Here we look at 7 crystals of space group Cm. For each one, the volume per atom, band gap and effective hole mass were computed with PBEsol, using VASP 6.6.1, and the results are collected in the table. As a rule, band gaps from PBEsol come out smaller than the measured ones.

| crystal | volume per atom (Å³) | band gap (eV) | hole mass (mₑ) |
|---|---|---|---|
| MgZn2GeO4 | 12.236 | 1.59 | 1.0 |
| Y2Tl2TeS3 | 26.916 | 1.34 | 0.5 |
| Al5InP6 | 21.187 | 1.45 | 0.3 |
| Be3Cd4Te6Se | 27.602 | 1.22 | 0.3 |
| Al3InSb2AsP | 26.498 | 0.71 | 0.2 |
| Zn3CdHgTe5 | 30.350 | 0.56 | 0.1 |
| Cd5HgTe6 | 34.272 | 0.37 | 0.1 |

Scanning the band gap column, you will find the largest value for MgZn2GeO4, at 1.59 eV, and the smallest for Cd5HgTe6, at 0.37 eV. A crystal with a larger band gap will, more often than not, also have a larger effective hole mass. Al5InP6 and Y2Tl2TeS3 run against this tendency. Al5InP6 has the larger band gap of the two (1.45 eV and 1.34 eV), while its effective hole mass is smaller (0.3 mₑ and 0.5 mₑ). If we take only the crystals that contain cadmium, there are 3 of them, and their mean band gap is 0.72 eV. The remaining ones come to 1.27 eV.